Calculations with PET-OMat-S in UPET give the surface energy and mean nearest-neighbour distance listed below for 15 films that contain bismuth.

| crystal | crystal structure | film | surface energy (J/m²) | mean nearest-neighbour distance (Å) |
|---|---|---|---|---|
| ZnBi2O6(001) | P4_2/mnm | 19.9 Å | 1.49 | 2.105 |
| InBBiAs(11-20) | R3m | 6.2 Å | 0.40 | 2.281 |
| NiBiP(100) | Pca2_1 | 12.0 Å | 0.32 | 2.393 |
| AgBiS(010) | Pnma | 6.6 Å | 0.18 | 2.478 |
| InNi2Bi(100) | Pmn2_1 | 8.1 Å | 0.84 | 2.560 |
| Al3BiSbAs(11-20) | P3m1 | 6.4 Å | 0.47 | 2.597 |
| NiPdBi2(10-10) | P-3m1 | 3.7 Å | 0.57 | 2.691 |
| AlInBiSb(11-20) | R3m | 4.6 Å | 0.32 | 2.741 |
| PtBi2(001) | Pa-3 | 10.1 Å | 0.35 | 2.773 |
| TaNbBi2(010) | Imm2 | 7.8 Å | 0.09 | 2.861 |
| CaMnBi2(100) | P4/nmm | 4.6 Å | 0.42 | 2.972 |
| SmBi(110) | rock salt | 6.7 Å | 0.91 | 3.167 |
| In2Bi(11-20) | P6_3/mmc | 11.0 Å | 0.30 | 3.204 |
| ThBi2(100) | P4/nmm | 6.8 Å | 0.81 | 3.258 |
| Sr4BiSb(100) | I4mm | 7.5 Å | 0.41 | 3.398 |

The mean nearest-neighbour distance ranges from 2.105 Å for ZnBi2O6(001) to 3.398 Å for Sr4BiSb(100). The surface energy and the mean nearest-neighbour distance show no clear relation in this table.